Below, 10 crystals that contain phosphorus with their volume per atom and Young's modulus, each value calculated at the SevenNet-l3i5 level in SevenNet.

| crystal | volume per atom (Å³) | Young's modulus (GPa) |
|---|---|---|
| Mg3Si2GeP6 (C2) | 21.72 | 61.75 |
| Al2SbP (R3m) | 25.24 | 71.66 |
| Al3SbAsP (Cm) | 24.84 | 75.12 |
| Ga4SbAsP2 (I-4) | 23.49 | 84.02 |
| Nb4BPTe2 (P-3m1) | 18.34 | 99.06 |
| Al8AsP7 (P3m1) | 21.14 | 102.69 |
| Ti6P5C (P2/m) | 14.55 | 143.97 |
| YPO4 (I4_1/amd) | 12.33 | 150.48 |
| Al3GaPN3 (Pm) | 12.76 | 168.61 |
| Ta2WMoP4 (P3m1) | 15.33 | 263.11 |

In most cases, the crystal with the higher Young's modulus has the smaller volume per atom. Compare Al3SbAsP with Mg3Si2GeP6: Young's modulus 75.12 GPa against 61.75 GPa, so Al3SbAsP has the higher Young's modulus. Its volume per atom, 24.84 Å³, is still larger than the 21.72 Å³ of Mg3Si2GeP6. The volume per atom of Al2SbP is the largest in the set (25.24 Å³), and that of YPO4 is the smallest (12.33 Å³).